### Band gaps of crystals that contain potassium

For 9 crystals that contain potassium, the band gaps were calculated with HSE06. The calculations were run in VASP 6.6.1, and the results are collected in the table below. The crystal structures had been relaxed with PBEsol before these calculations. The mean atomic mass requires no calculation of the crystal. It is fixed by the composition.

```
crystal,structure,mean atomic mass (u),band gap (eV)
KPbAs,P6_3/mmc,107.07,0.0
K3Cr2CuO8,P-3m1,29.49,2.2
KNaTe,half-Heusler,63.23,2.9
KAlO2,Fd-3m,24.52,4.5
CsKICl,P4/mmm,83.59,5.1
KAl2TlCl8,Cmmm,48.42,5.1
KZnF3,cubic perovskite,32.29,6.3
K2HfF6,C2/c,41.19,8.7
Rb2KAlF6,Fm-3m,35.10,8.9
```

No clear trend connects the mean atomic mass with the band gap here. The 3 crystals that contain fluorine have a mean band gap of 8.0 eV. For the others, the mean is 3.3 eV.